We start from 9 crystals that contain hafnium. For each of them the table gives the density of states near the Fermi level and volume per atom, calculated at the PBEsol level with the unnamed code.

```
crystal     structure  DOS within 0.2 eV of the Fermi level (states/eV per atom)  volume per atom (Å³)
HfTi3N4         P-6m2                                                      0.325                 9.848
Hf3CuN4         Pm-3m                                                      0.289                11.033
Hf4NbN5          R-3m                                                      0.324                11.227
HfTiSnN3         I4mm                                                      0.361                11.579
BaSrHfNbO6      F-43m                                                      0.214                13.666
HfTiAsC          P3m1                                                      0.731                14.394
HfTi2NiSi4         Pm                                                      0.574                14.764
HfMoSi          P-62m                                                      1.031                16.132
HfNb               Cm                                                      1.450                19.398
```

No crystal in the table exceeds HfNb in volume per atom (19.398 Å³), and none falls below HfTi3N4 (9.848 Å³). Crystals with a larger volume per atom mostly have a higher density of states near the Fermi level as well, although this is a tendency rather than a strict rule. Compare BaSrHfNbO6 with HfTi3N4. Although BaSrHfNbO6 has the larger volume per atom of the two (13.666 Å³ against 9.848 Å³), its density of states near the Fermi level of 0.214 states/eV per atom is lower than the 0.325 states/eV per atom of HfTi3N4. The 4 crystals that contain nitrogen have a mean volume per atom of 10.922 Å³, the others one of 15.671 Å³.